Computed maximum zone-centre phonon frequency without LO shift, density and minimum optical phonon frequency of crystals that contain selenium

Using MACE 0.3.16 and MACE-MPA-0, the maximum zone-centre phonon frequency without LO shift, density and minimum optical phonon frequency were calculated for 6 crystals that contain selenium. The results are tabulated below. The mean atomic mass is not a calculated result but follows directly from the chemical formula.

| crystal | structure | max. phonon at Γ, no LO shift (cm⁻¹) | mean atomic mass (u) | density (g/cm³) | min. optical phonon at Γ (cm⁻¹) |
|---|---|---|---|---|---|
| Ge2Sb2Te4Se | Cm | 156 | 108.7 | 5.7 | -47.5 |
| CrPtSe2 | P-3m1 | 176 | 101.3 | 8.8 | -35.8 |
| GaCuSe2 | I-42d | 223 | 72.8 | 5.3 | 64.4 |
| Y4P2Se3 | P-6m2 | 231 | 72.7 | 4.4 | -28.9 |
| Cd2SeS | R3m | 240 | 84.0 | 4.9 | 35.7 |
| La2NiP2Se | P-6m2 | 425 | 79.6 | 4.3 | -87.0 |

In general, the maximum zone-centre phonon frequency without LO shift falls as the density rises, though not in every case. CrPtSe2 and Ge2Sb2Te4Se run counter to this tendency. CrPtSe2 has the higher density of the two, 8.8 g/cm³ against 5.7 g/cm³, but a higher maximum zone-centre phonon frequency without LO shift, 176 cm⁻¹ against 156 cm⁻¹.

In the table of phonon frequencies, negative values denote imaginary frequencies. Where these appear, the structure is not stable in the form given.